# Data set of band gaps for crystals that contain sulfur

The band gaps given here for 9 crystals that contain sulfur were obtained by calculation, using LDA (VWN) as implemented in FLEUR MaX-R8.1. The calculations use structures that had first been relaxed with r2SCAN. The mean atomic mass needs no calculation. It is given by the formula of each crystal.

| crystal | structure | mean atomic mass (u) | band gap (eV) |
|---|---|---|---|
| PdS | P4_2/mmc | 69.24 | 0.00 |
| InS | rock salt | 73.44 | 0.00 |
| Cd4SeS3 | C2/m | 78.10 | 0.00 |
| Sn2Pb2TeSe2S | P4/mmm | 121.18 | 0.00 |
| Pb4SeS3 | Pmmm | 125.49 | 0.25 |
| Pb4Te2SeS | Pmm2 | 149.38 | 0.35 |
| Cd4Se3S | P-43m | 89.83 | 0.38 |
| Zn3HgSe2S2 | Pmm2 | 77.35 | 0.48 |
| CuAg2PS4 | I-4 | 54.81 | 0.95 |

Comparing the mean atomic mass with the band gap across the table, no clear pattern appears. Although Cd4SeS3 and Zn3HgSe2S2 are almost equal in mean atomic mass (78.10 u against 77.35 u), the band gap of Cd4SeS3 is 0.00 eV and that of Zn3HgSe2S2 is 0.48 eV.